The following table gives Poisson's ratio and entropy at 298 K for 9 crystals that contain antimony, as calculated by UPET at the PET-OMAD-S level.

| crystal | structure | Poisson's ratio | entropy at 298 K (J/(K·mol of atoms)) |
|---|---|---|---|
| ZnSnSb2 | I-42d | 0.298 | 43.05 |
| K3NaMg4Sb4 | I4mm | 0.253 | 39.71 |
| In2SbP | P3m1 | 0.308 | 39.16 |
| K4Mg4Sb3P | I4mm | 0.229 | 38.13 |
| Ga3Sb2As | I-4m2 | 0.261 | 37.26 |
| IrSbSe | P2_13 | 0.259 | 32.50 |
| B6Sb5As | Cm | 0.222 | 20.93 |
| NaSbN2 | R-3m | 0.220 | 19.19 |
| B3SbAs2 | Imm2 | 0.200 | 18.25 |

The largest value of Poisson's ratio belongs to In2SbP (0.308), the smallest to B3SbAs2 (0.200). In most cases, the higher the Poisson's ratio, the higher the entropy at 298 K. The tendency does not hold for Ga3Sb2As compared with K3NaMg4Sb4. Although Ga3Sb2As has the higher Poisson's ratio (0.261, against 0.253 for K3NaMg4Sb4), its entropy at 298 K of 37.26 J/(K·mol of atoms) is lower than the 39.71 J/(K·mol of atoms) of K3NaMg4Sb4.